## Distance to the site's neighbours and density of states near the Fermi level for a set of point defects in crystals that contain cobalt

For 10 point defects in crystals that contain cobalt, the distance to the site's neighbours and density of states near the Fermi level were calculated with PBE, using Quantum ESPRESSO, and the results are collected in the following table.

| crystal | crystal structure | defect | mean distance to neighbours (Å) | DOS within 0.4 eV of the Fermi level (states/eV per atom) |
|---|---|---|---|---|
| Al2CoRh | P4/mmm | 25% Ni | 2.52 | 0.39 |
| ScCo3B2 | P6/mmm | 8.33% C | 1.97 | 0.55 |
| TiAl6Co7 | P4/mmm | 8.33% Ge | 2.47 | 0.56 |
| Fe3Co | P4/mmm | 12.5% Pd | 2.55 | 0.62 |
| Ti3CoRuMo | P4mm | 16.7% Ta, +0.5% biaxial strain in the (001) plane | 2.72 | 0.74 |
| VCo2Sn | Heusler | Mn-doped, cell of 32 atoms | 2.63 | 0.81 |
| AlCo2Ni | I4/mmm | 11.1% Cd | 2.61 | 1.13 |
| Co | fcc | 12.5% Ru | 2.53 | 1.29 |
| CoNiRu | P3m1 | 25% Au | 2.65 | 1.34 |
| CoNiPd2 | P4/mmm | 12.5% Cu | 2.68 | 1.36 |

A tendency can be seen in the table: where the distance to the site's neighbours is larger, the density of states near the Fermi level is usually higher too. Exceptions do occur. For Ti3CoRuMo with 16.7% Ta, a distance to the site's neighbours of 2.72 Å is found together with a density of states near the Fermi level of 0.74 states/eV per atom, and for Co with 12.5% Ru, a distance to the site's neighbours of 2.53 Å together with a density of states near the Fermi level of 1.29 states/eV per atom. Thus Ti3CoRuMo with 16.7% Ta has the larger distance to the site's neighbours, but its density of states near the Fermi level is lower. With distance to the site's neighbours values of 2.52 Å and 2.53 Å, Al2CoRh with 25% Ni and Co with 12.5% Ru are nearly matched, but the density of states near the Fermi level of Al2CoRh with 25% Ni (0.39 states/eV per atom) differs clearly from that of Co with 12.5% Ru (1.29 states/eV per atom).